# Table of electron–phonon coupling constant and c-axis Drude plasma energy for crystals that contain aluminium

Each row is one of 15 crystals that contain aluminium. The columns give the electron–phonon coupling constant and c-axis Drude plasma energy. These were calculated in the unnamed plane-wave code with PBEsol.

```
crystal	structure	electron–phonon coupling λ	c-axis Drude plasma energy (eV)
TiAlWMo	P4mm	0.2	2.237
BaAlSi	P-6m2	0.8	2.365
ScHfAl	P4/nmm	0.4	2.540
Al3Ru2	I4/mmm	0.2	2.970
TiAlAg	I4mm	0.2	3.433
Ti3AlCu2	P4/mmm	0.4	3.438
Hf2Al3Ni	R-3m	0.4	4.055
HfAl3	I4/mmm	0.2	4.598
Ti2AlRu3	P4/mmm	0.3	4.890
NbAl3Ni2	P4/mmm	0.3	4.923
AlNiCu	P3m1	0.2	6.859
AlGaRu2	P4/mmm	0.4	7.266
AlCu2Ag	P4mm	0.3	8.091
AlNi	WC type	0.2	8.235
AlAu5	P-62m	0.5	8.523
```

- The c-axis Drude plasma energy and the electron–phonon coupling constant show no clear relation in this table.
- The largest value of the c-axis Drude plasma energy is 8.523 eV, for AlAu5. The smallest is 2.237 eV, for TiAlWMo.
- Among the crystals, 4 contain titanium. On average, their c-axis Drude plasma energy is 3.499 eV. The remaining crystals average 5.493 eV.